For 7 crystals that contain oxygen, the effective hole mass and maximum zone-centre phonon frequency without LO shift given here come from rVV10 calculations run in VASP 6.6.1.

```
crystal,structure,hole mass (mₑ),"max. phonon at Γ, no LO shift (cm⁻¹)"
GeSnO2,P4mm,1.134,444.7
CdSnO2,P4mm,0.819,456.9
SnO,Pmn2_1,0.932,468.6
GePbO2,P4/nmm,1.133,483.7
Ca2TiSnO6,P4mm,1.443,802.4
H4CN2O,P-42_1m,4.742,3467.8
H4CN2O,P2_12_12,2.868,3477.6
```

- The maximum zone-centre phonon frequency without LO shift ranges from 444.7 cm⁻¹ for GeSnO2 to 3477.6 cm⁻¹ for H4CN2O (P2_12_12).
- A larger effective hole mass generally goes with a higher maximum zone-centre phonon frequency without LO shift across these crystals.
- The tendency does not hold for GeSnO2 and SnO. With a larger effective hole mass (1.134 mₑ against 0.932 mₑ), GeSnO2 still has a lower maximum zone-centre phonon frequency without LO shift (444.7 cm⁻¹ against 468.6 cm⁻¹).
- For the 4 crystals that contain tin, the mean maximum zone-centre phonon frequency without LO shift comes to 543.1 cm⁻¹, while the other crystals give 2476.4 cm⁻¹.